# Table of density of states near the Fermi level and distance to the site's neighbours for point defects in crystals that contain tin

The table lists the density of states near the Fermi level and distance to the site's neighbours of 14 point defects in crystals that contain tin, calculated with rev-vdW-DF2 in VASP.

```
crystal,crystal structure,defect,DOS within 0.4 eV of the Fermi level (states/eV per atom),mean distance to neighbours (Å)
SnO,Pmmn,"6.25% Ga, −1.6% biaxial strain in the (100) plane",0.1,2.16
CuSn3O4,P4mm,8.33% Al,0.1,1.84
CuSn5O6,P4mm,20% Ga,0.1,2.06
GeSn3C2,P3m1,8.33% B,0.1,2.29
Sn,diamond,6.25% Al,0.2,2.71
Pt2SnSe6,P-3m1,12.5% In,0.2,2.73
PtSnSe4,P2/m,"As-doped, cell of 24 atoms",0.2,2.66
Si4Ge3Sn,P3m1,25% Al,0.3,2.48
NbW2SnS8,P-6m2,"Te-doped, cell of 36 atoms",0.3,2.80
TiSnSe3S,Pm,16.7% As,0.3,2.66
GeSnSe4,P2/m,"Sb-doped, cell of 24 atoms",0.3,2.74
Sn2TeS3,P3m1,"As-doped, cell of 24 atoms",0.3,2.74
VSnSe4,P2/m,25% Br,0.5,2.88
WSnTe4,P-6m2,25% Sb,0.7,2.79
```

As a rule, the density of states near the Fermi level is higher where the distance to the site's neighbours is larger. Against this, Pt2SnSe6 with 12.5% In has a larger distance to the site's neighbours than Si4Ge3Sn with 25% Al (2.73 Å against 2.48 Å) but a lower density of states near the Fermi level (0.2 states/eV per atom against 0.3 states/eV per atom). The distance to the site's neighbours averages 2.02 Å among the 3 crystals that contain oxygen and 2.68 Å among the others.